We ran MACE-MPA-0 calculations in MACE on 15 crystals of four elements and collected their volume per atom and elastic constant C44 in the table below.

\begin{tabular}{lrr}
\hline
crystal & volume per atom (Å³) & C44 (GPa) \\
\hline
Ta3Nb3P4C2 (P-3m1) & 14.167 & 68.37 \\
ZnGa2SnO6 (P-6m2) & 12.009 & 31.14 \\
Zn5TeSe2S2 (R3m) & 23.445 & 20.06 \\
Mg2ScCuS4 (I-42m) & 22.322 & 24.43 \\
RbLiSO4 (P6\_3) & 15.803 & 21.29 \\
TaAlNiAg (F-43m) & 15.207 & 59.36 \\
Cu2Ag3AuSn2 (R3m) & 17.890 & 2.87 \\
HfMoCN (R3m) & 11.027 & 130.95 \\
Al4NiRhMo2 (R-3m) & 13.833 & 32.98 \\
CdSnTeSe (R3m) & 28.371 & 13.39 \\
AlNiWMo (F-43m) & 14.067 & 57.88 \\
Li2NbOsS6 (R-3) & 17.907 & 25.92 \\
InFeBi2O6 (R3) & 14.051 & 35.00 \\
Al3GaIn3As7 (R3m) & 25.957 & 21.35 \\
Ti2NiPtGe2 (R3m) & 16.692 & 54.03 \\
\hline
\end{tabular}

Crystals with a higher elastic constant C44 tend to have a smaller volume per atom, though this is a tendency and not a strict rule. Take TaAlNiAg (elastic constant C44 59.36 GPa, volume per atom 15.207 Å³) and ZnGa2SnO6 (elastic constant C44 31.14 GPa, volume per atom 12.009 Å³). The first has the higher elastic constant C44, but its volume per atom is larger, which goes against the trend. The elastic constant C44 barely differs between RbLiSO4 (21.29 GPa) and Al3GaIn3As7 (21.35 GPa). The volume per atom does: 15.803 Å³ against 25.957 Å³.